Lattice parameter a and minimum direct gap in crystals of the CsCl type, calculated values

Calculated data: lattice parameter a and minimum direct gap of 8 crystals of the CsCl type. Method: r2SCAN. Program: VASP.

```
crystal   a (Å)  minimum direct gap (eV)
SrSe     3.8072                     1.85
RbAu     4.0991                     1.93
TlF      3.3552                     2.20
TlBr     3.9960                     2.33
TlI      4.2441                     2.48
TlCl     3.8350                     2.51
MgO      2.6168                     4.59
KBr      3.9750                     5.05
```

KBr has the largest minimum direct gap in the table, 5.05 eV. SrSe has the smallest minimum direct gap, 1.85 eV. There is no clear link between minimum direct gap and lattice parameter a here. Down one group: TlF 2.20 eV, TlCl 2.51 eV, TlBr 2.33 eV, TlI 2.48 eV. The minimum direct gap does not change in one direction.